Density and mean nearest-neighbour distance for a set of crystals that contain titanium

Each of the 12 crystals that contain titanium in the table was calculated with r2SCAN using GPAW, and the columns give their density and mean nearest-neighbour distance.

\begin{tabular}{lrrr}
\hline
crystal & structure & density (g/cm³) & mean nearest-neighbour distance (Å) \\
\hline
Ti8Al4CN3 & P-3m1 & 4.253 & 2.27 \\
TiNb & P-6m2 & 6.529 & 2.89 \\
Ti3MoSi4 & Pm & 5.024 & 2.46 \\
Ba2TiRuO6 & Fm-3m & 6.735 & 2.16 \\
ZrTi5N6 & C2/m & 5.748 & 2.11 \\
Zr2HfTiN4 & Pmm2 & 8.489 & 2.22 \\
TiPtSi & Pnma & 10.129 & 2.47 \\
Ti2Te3 & P-31c & 6.302 & 2.78 \\
ZrTiN2 & P-6m2 & 6.433 & 2.19 \\
ZrHfTi2Nb2N6 & C2 & 8.182 & 2.17 \\
TiSnPb2O6 & P4mm & 8.493 & 2.05 \\
TiNb & P-3m1 & 6.526 & 2.87 \\
\hline
\end{tabular}

- The mean nearest-neighbour distance ranges from 2.05 Å for TiSnPb2O6 to 2.89 Å for TiNb (P-6m2).
- If the crystals are sorted by density, their mean nearest-neighbour distance shows no clear pattern.
- Although the density is almost equal for TiNb (P-6m2) (6.529 g/cm³) and ZrTiN2 (6.433 g/cm³), the mean nearest-neighbour distance differs markedly, 2.89 Å against 2.19 Å.